## Results for films with (11-20) faces that contain phosphorus: band gap and mean nearest-neighbour distance

This table contains calculated values of band gap and mean nearest-neighbour distance for 14 films with (11-20) faces that contain phosphorus. The calculations used PBEsol and were carried out in Quantum ESPRESSO.

\begin{tabular}{lrrrr}
\hline
crystal & crystal structure & film & band gap (eV) & mean nearest-neighbour distance (Å) \\
\hline
In2AsP(11-20) & R-3m & 7.8 Å & 0.00 & 2.64 \\
In5As4P(11-20) & R3m & 8.6 Å & 0.91 & 2.59 \\
Cd2PI(11-20) & R3m & 4.3 Å & 2.24 & 2.54 \\
In5As2P3(11-20) & R3m & 4.2 Å & 1.62 & 2.51 \\
TaP(11-20) & WC type & 16.4 Å & 0.00 & 2.49 \\
GaTlAsP(11-20) & P3m1 & 10.2 Å & 0.60 & 2.45 \\
WP(11-20) & WC type & 8.0 Å & 0.00 & 2.41 \\
AlGa3As3P(11-20) & R3m & 9.9 Å & 0.71 & 2.40 \\
CdSiP2(11-20) & R3m & 7.8 Å & 0.50 & 2.27 \\
InBP2(11-20) & R3m & 7.3 Å & 0.55 & 2.08 \\
V2PC(11-20) & P6\_3/mmc & 4.6 Å & 0.00 & 2.07 \\
Al2PN(11-20) & R-3m & 9.4 Å & 0.00 & 2.03 \\
Ga2PN(11-20) & R3m & 5.3 Å & 0.69 & 2.01 \\
B4PN3(11-20) & P3m1 & 5.4 Å & 1.02 & 1.48 \\
\hline
\end{tabular}

Of all entries, In2AsP(11-20) has the largest mean nearest-neighbour distance, 2.64 Å, and B4PN3(11-20) the smallest, 1.48 Å. From these data, no systematic connection between mean nearest-neighbour distance and band gap can be stated. The mean nearest-neighbour distance is almost equal for In5As2P3(11-20) (2.51 Å) and TaP(11-20) (2.49 Å). The band gap, however, differs clearly: 1.62 eV against 0.00 eV.